## Calculated surface energy and mean nearest-neighbour distance of films with (100) faces

For a first look at films with (100) faces, the table shows the surface energy and mean nearest-neighbour distance of 14 of them, as calculated with PET-OMat-S in UPET 0.3.1.

| crystal | crystal structure | film | surface energy (J/m²) | mean nearest-neighbour distance (Å) |
|---|---|---|---|---|
| TaVSe4(100) | Cmmm | 8.7 Å | 0.218 | 2.45 |
| TiSiO4(100) | Cmmm | 6.3 Å | 0.399 | 1.77 |
| Hf2VC3(100) | C2/m | 13.5 Å | 1.536 | 2.15 |
| CrO2(100) | P4_2/mnm | 6.6 Å | 1.232 | 1.87 |
| CeZnSbO(100) | P4/nmm | 6.1 Å | 0.548 | 2.46 |
| ZrCuSiAs(100) | P4/nmm | 3.6 Å | 1.337 | 2.49 |
| CaPd2Ge2(100) | I4/mmm | 8.7 Å | 0.837 | 2.61 |
| Sc3In2N5(100) | C2/m | 9.3 Å | 2.123 | 2.18 |
| TaW2Si6(100) | C2/m | 11.9 Å | 2.130 | 2.59 |
| Nb4N3(100) | I4/mmm | 8.7 Å | 1.313 | 2.15 |
| NiCu3Ag2(100) | C2/m | 8.0 Å | 1.196 | 2.56 |
| Ti2NiPtSi2(100) | Pmn2_1 | 5.6 Å | 2.223 | 2.40 |
| NaNiO2(100) | C2/m | 5.0 Å | 1.062 | 1.95 |
| TiAl(100) | P4/nmm | 8.4 Å | 1.376 | 2.71 |

The surface energy does not follow the mean nearest-neighbour distance in any clear way for these crystals. Of all the crystals in the table, Ti2NiPtSi2(100) has the highest surface energy, 2.223 J/m², and TaVSe4(100) has the lowest, 0.218 J/m².